## Elastic constant C12, volume per atom, elastic constant C13 and Young's modulus for a set of crystals that contain tantalum

The table below lists the elastic constant C12, volume per atom, elastic constant C13 and Young's modulus of 7 crystals that contain tantalum, calculated with SevenNet-l3i5 in SevenNet 0.13.0.

```
crystal    structure  C12 (GPa)  volume per atom (Å³)  C13 (GPa)  Young's modulus (GPa)
Na2TaNbO6        R-3      69.04                  12.3       82.5                 143.34
Ta2Al3Ni    P6_3/mmc      98.06                  14.8       98.1                 197.86
Ti2TaAl3      P4/mmm     105.27                  16.5      103.0                  85.27
TaCo2Rh       P4/mmm     183.11                  13.1      183.3                 162.12
TaNbCo9Mo        R3m     204.22                  11.9      164.5                 173.00
TaNbN2         P-3m1     247.56                  11.0      143.7                 438.37
Ta4VN5          I4/m     325.13                  10.5      221.3                 197.29
```

The largest volume per atom in the table belongs to Ti2TaAl3, at 16.5 Å³, while the smallest is that of Ta4VN5, at 10.5 Å³. As a general tendency, rather than a rule, the crystals with a larger volume per atom are those with a lower elastic constant C12.

Compared with Na2TaNbO6, Ti2TaAl3 has the larger volume per atom (16.5 Å³ against 12.3 Å³) and nevertheless the higher elastic constant C12 (105.27 GPa against 69.04 GPa), contrary to the tendency. Averaged over the 3 crystals that contain niobium, the volume per atom is 11.7 Å³. For the others, the mean is 13.7 Å³.